We ran r2SCAN calculations in VASP on 8 crystals of space group P3m1, and the table shows the resulting minimum direct gap and effective hole mass. Before these calculations, all structures were relaxed with PBEsol.

```
crystal    minimum direct gap (eV)  hole mass (mₑ)
Al5GaN6                      4.000           0.762
ZrSi3C4                      0.768           0.259
HfSiGe2O8                    3.983           1.880
AgSbSO                       1.735           0.807
LaY3O6                       4.800           1.172
HfSi3C4                      1.224           0.412
LaScO3                       4.250           2.027
TiSi3C4                      1.331           0.644
```

As a rule of thumb for this table, a larger minimum direct gap goes along with a larger effective hole mass, though not in every case. One exception to this is Al5GaN6, which has a larger minimum direct gap than HfSiGe2O8 (4.000 eV against 3.983 eV), yet its effective hole mass of 0.762 mₑ is smaller than the 1.880 mₑ of HfSiGe2O8. Averaged over the 4 crystals that contain oxygen, the effective hole mass is 1.472 mₑ, compared with 0.519 mₑ for the rest.